The entries of the following table give the density, volume per atom and band gap of 14 crystals of space group Imm2 that contain phosphorus, as computed with r2SCAN in VASP 6.6.1. The column for the mean atomic mass requires no calculation, as its values are determined by the chemical formula alone.

```json
[
  {"crystal": "Al2InP3", "density (g/cm³)": 3.286, "volume per atom (Å³)": 22.0, "band gap (eV)": 1.84, "mean atomic mass (u)": 43.62},
  {"crystal": "Al3AsP2", "density (g/cm³)": 2.838, "volume per atom (Å³)": 21.2, "band gap (eV)": 1.80, "mean atomic mass (u)": 36.30},
  {"crystal": "Al4GaAs3P2", "density (g/cm³)": 3.530, "volume per atom (Å³)": 21.8, "band gap (eV)": 1.75, "mean atomic mass (u)": 46.44},
  {"crystal": "Ga3AsP2", "density (g/cm³)": 4.556, "volume per atom (Å³)": 21.0, "band gap (eV)": 1.73, "mean atomic mass (u)": 57.67},
  {"crystal": "Al3In2As4P", "density (g/cm³)": 4.362, "volume per atom (Å³)": 24.4, "band gap (eV)": 1.57, "mean atomic mass (u)": 64.12},
  {"crystal": "B3AsP2", "density (g/cm³)": 3.813, "volume per atom (Å³)": 12.3, "band gap (eV)": 1.33, "mean atomic mass (u)": 28.22},
  {"crystal": "Al4GaSb3P2", "density (g/cm³)": 3.935, "volume per atom (Å³)": 25.5, "band gap (eV)": 0.98, "mean atomic mass (u)": 60.49},
  {"crystal": "In3AsP2", "density (g/cm³)": 5.005, "volume per atom (Å³)": 26.6, "band gap (eV)": 0.68, "mean atomic mass (u)": 80.22},
  {"crystal": "Ga3PN2", "density (g/cm³)": 5.315, "volume per atom (Å³)": 14.0, "band gap (eV)": 0.49, "mean atomic mass (u)": 44.69},
  {"crystal": "Hf3Si3P8", "density (g/cm³)": 5.170, "volume per atom (Å³)": 19.9, "band gap (eV)": 0.00, "mean atomic mass (u)": 61.97},
  {"crystal": "NiSi2P3", "density (g/cm³)": 3.366, "volume per atom (Å³)": 17.1, "band gap (eV)": 0.00, "mean atomic mass (u)": 34.63},
  {"crystal": "TiVP2", "density (g/cm³)": 4.632, "volume per atom (Å³)": 14.4, "band gap (eV)": 0.00, "mean atomic mass (u)": 40.19},
  {"crystal": "Al2GaBi2P", "density (g/cm³)": 5.732, "volume per atom (Å³)": 27.6, "band gap (eV)": 0.00, "mean atomic mass (u)": 95.44},
  {"crystal": "TaNbAsP", "density (g/cm³)": 9.460, "volume per atom (Å³)": 16.7, "band gap (eV)": 0.00, "mean atomic mass (u)": 94.94}
]
```

Sorting the crystals by density reveals a general tendency for the band gap to be smaller where the density is higher. Comparing Ga3AsP2 with NiSi2P3 shows a departure from the tendency: Ga3AsP2 has the higher density (4.556 g/cm³ versus 3.366 g/cm³) but the larger band gap (1.73 eV versus 0.00 eV).